Listed below are distance to the site's neighbours, density of states near the Fermi level and change in volume per atom of 10 point defects in crystals that contain cobalt. All values were calculated with HSE06 using the unnamed code.

| crystal | crystal structure | defect | mean distance to neighbours (Å) | DOS within 0.4 eV of the Fermi level (states/eV per atom) | change in volume (%) |
|---|---|---|---|---|---|
| CoCuSn4 | P4/mmm | Ni-doped, cell of 24 atoms | 2.69 | 0.33 | -1.50 |
| TiCoSi | P-62m | Ni-doped, cell of 27 atoms | 2.62 | 0.34 | 0.26 |
| Co | fcc | 12.5% Hf | 2.63 | 0.24 | 14.38 |
| FeCo2Si | Heusler | Pt-doped, cell of 32 atoms | 2.54 | 0.12 | 2.71 |
| Hf4Co7Ge6 | Im-3m | Ni-doped, cell of 34 atoms | 2.50 | 0.36 | 0.55 |
| ScZr3Co8 | R3m | Ti-doped, cell of 48 atoms | 2.80 | 0.78 | -0.38 |
| AlCo | CsCl type | In-doped, cell of 32 atoms | 2.51 | 0.25 | 2.16 |
| CoSi2 | fluorite | 12.5% Cd | 2.49 | 0.30 | 6.68 |
| Zr6In2Co | P-62m | Sc-doped, cell of 27 atoms | 3.24 | 0.77 | 0.34 |
| Ti4Co7Ge6 | Im-3m | 8.33% Sb | 2.47 | 0.53 | 1.66 |

Ti-doped ScZr3Co8 has the highest density of states near the Fermi level in the table, 0.78 states/eV per atom. The lowest belongs to Pt-doped FeCo2Si, with 0.12 states/eV per atom. Where the change in volume per atom is larger, the density of states near the Fermi level is mostly lower. The tendency fails for Sc-doped Zr6In2Co and Ni-doped CoCuSn4: change in volume per atom 0.34 % against -1.50 %, density of states near the Fermi level 0.77 states/eV per atom against 0.33 states/eV per atom. The crystal with the larger change in volume per atom, Sc-doped Zr6In2Co, has the higher density of states near the Fermi level. Averaged over the 3 crystals that contain silicon, the density of states near the Fermi level is 0.25 states/eV per atom, against 0.47 states/eV per atom for the rest.